Comparing crystals that contain gallium by band gaps

Using PBE in ABINIT, we calculated the band gaps of 6 crystals that contain gallium, and the results are collected in the table below. The mean atomic mass is given by the formula of each crystal, not by the calculations.

```
crystal            band gap (eV)  mean atomic mass (u)
MgZnGa4O8 (F-43m)           2.67                 35.47
Ga2O3 (R3m)                 1.70                 37.49
LuGaO3 (R32)                2.78                 58.54
GaCu (P4/mmm)               0.00                 66.63
AlGaSbAs (R3m)              0.23                 73.35
Zn4GaAgOs2 (R-3m)           0.00                102.45
```

The 3 crystals that contain oxygen have a mean band gap of 2.38 eV, against 0.08 eV for the rest. Where the mean atomic mass is higher, the band gap is usually smaller. One pair that breaks the pattern is LuGaO3 and MgZnGa4O8. Although LuGaO3 has a higher mean atomic mass (58.54 u, compared with 35.47 u for MgZnGa4O8), its band gap is larger (2.78 eV, compared with 2.67 eV).